Calculated Young's modulus, elastic constant C12 and elastic constant C11: crystals of three elements

Each row holds one of 7 crystals of three elements. The columns give Young's modulus, elastic constant C12 and elastic constant C11. The values come from calculations with WC in Quantum ESPRESSO 7.5.

```
crystal,Young's modulus (GPa),C12 (GPa),C11 (GPa)
NaLiCl2 (P4/mmm),44.25,21.56,51.67
KCdF3 (cubic perovskite),58.76,32.59,119.26
KZnF3 (cubic perovskite),94.14,51.39,135.59
VFeSb (half-Heusler),168.80,112.74,307.95
Sc3SnC (Pm-3m),205.98,42.71,240.90
ZrFe2Sn (Heusler),268.17,118.13,333.22
HfRh3B (Pm-3m),290.51,148.08,439.68
```

Where the elastic constant C11 is higher, the elastic constant C12 is usually higher too. Compare Sc3SnC with KZnF3. The elastic constant C11 of Sc3SnC is higher: 240.90 GPa against 135.59 GPa. The elastic constant C12 of Sc3SnC is lower: 42.71 GPa against 51.39 GPa. Of the crystals in the table, HfRh3B has the highest elastic constant C12, at 148.08 GPa. The lowest elastic constant C12 belongs to NaLiCl2, at 21.56 GPa.